Net spin moment per atom and mean nearest-neighbour distance of films with (11-20) faces

The table lists net spin moment per atom and mean nearest-neighbour distance for 7 films with (11-20) faces, all computed with PBEsol in VASP.

```
crystal,crystal structure,film,net moment per atom (μB),mean nearest-neighbour distance (Å)
NiPd(11-20),WC type,5.3 Å,0.6,2.4297
MgFeO2(11-20),R-3m,7.4 Å,1.0,2.0183
NiCu(11-20),WC type,7.4 Å,0.2,2.3842
CoCu(11-20),WC type,9.9 Å,0.8,2.3764
FeNi(11-20),R-3m,8.7 Å,1.7,2.4064
CoNiCu(11-20),P3m1,4.9 Å,0.8,2.3643
NiP2O6(11-20),P-31m,6.7 Å,0.2,1.6623
```

Sorting by the mean nearest-neighbour distance does not sort the net spin moment per atom in any clear way.